For 12 point defects in crystals that contain selenium, the table gives the change in volume per atom, distance to the site's neighbours and maximum gap near the Fermi level, as calculated with PBE in VASP 6.6.1.

\begin{tabular}{lrrrrr}
\hline
crystal & crystal structure & defect & change in volume (\%) & mean distance to neighbours (Å) & max. gap near the Fermi level (eV) \\
\hline
MgZn4Se2S3 & R3m & 11.1\% Cl & 2.9 & 2.673 & 1.176 \\
Mg2Zn4SeS5 & P3m1 & Cl-doped, cell of 36 atoms & 2.2 & 2.669 & 1.820 \\
Mg5ZnSe6 & Cmmm & 8.33\% Br & 1.8 & 2.896 & 0.740 \\
Zn6SeS5 & P3m1 & 5\% Cl & 1.7 & 2.597 & 1.271 \\
Cd2SeS & P3m1 & 5.56\% Sb & 1.5 & 2.785 & 1.005 \\
Sb2As2Te5Se & Cm & I-doped, cell of 30 atoms & 1.0 & 3.248 & 0.378 \\
Ga2CdSe4 & C2 & 25\% Si, +1.5\% biaxial strain in the (110) plane & 0.5 & 2.383 & 1.192 \\
Pb6SeS5 & C2/m & 5.56\% Bi & -0.1 & 2.909 & 0.457 \\
Zn8SeS7 & P3m1 & 4.17\% Li & -0.1 & 2.409 & 1.724 \\
RbAu3Se2 & P-3m1 & Sb-doped, cell of 36 atoms & -0.4 & 2.631 & 1.377 \\
La2SeO2 & P-3m1 & S-doped, cell of 30 atoms & -0.8 & 3.098 & 2.443 \\
Zn2Cd4Te3Se3 & Cm & 25\% Al & -1.5 & 2.586 & 0.346 \\
\hline
\end{tabular}

Maximum gap near the Fermi level: maximum 2.443 eV (S-doped La2SeO2), minimum 0.346 eV (Zn2Cd4Te3Se3 with 25% Al). There is no clear relation between the maximum gap near the Fermi level and the distance to the site's neighbours of these crystals.